# Density of states near the Fermi level and Fermi velocity in a set of crystals that contain scandium

For 10 crystals that contain scandium, the density of states near the Fermi level and Fermi velocity were calculated with WC using FLEUR, and the results are given below. Before these calculations, the structures were relaxed with a different method, PBE. The mean atomic mass was not calculated with the method above. It follows from the chemical formula.

| crystal | structure | DOS within 0.2 eV of the Fermi level (states/eV per atom) | mean Fermi velocity (×10⁵ m/s) | mean atomic mass (u) |
|---|---|---|---|---|
| ScS | rock salt | 0.5 | 7.165 | 38.5 |
| ScPt | CsCl type | 0.6 | 6.877 | 120.0 |
| ScSb | rock salt | 0.2 | 6.558 | 83.4 |
| ScSe | rock salt | 0.6 | 6.282 | 62.0 |
| ScAlAs2 | R-3m | 0.2 | 4.785 | 55.4 |
| ScGa | CsCl type | 0.5 | 4.043 | 57.3 |
| ScZn2Ru | Heusler | 1.1 | 3.300 | 69.2 |
| ScTa2V | Pmm2 | 1.1 | 2.997 | 114.4 |
| YSc | R-3m | 1.7 | 2.614 | 66.9 |
| ScHf2V | Pmm2 | 1.1 | 2.231 | 113.2 |

The highest Fermi velocity belongs to ScS, at 7.165 ×10⁵ m/s, while ScHf2V has the lowest, at 2.231 ×10⁵ m/s. Crystals with a higher Fermi velocity mostly have a lower density of states near the Fermi level. The tendency does not hold for ScPt and ScAlAs2. Although the Fermi velocity of ScPt is higher (6.877 ×10⁵ m/s against 4.785 ×10⁵ m/s), its density of states near the Fermi level is higher (0.6 states/eV per atom against 0.2 states/eV per atom). Another exception is found for ScS. With 7.165 ×10⁵ m/s, its Fermi velocity is higher than the 6.558 ×10⁵ m/s of ScSb, but its density of states near the Fermi level (0.5 states/eV per atom) is higher than that of ScSb (0.2 states/eV per atom).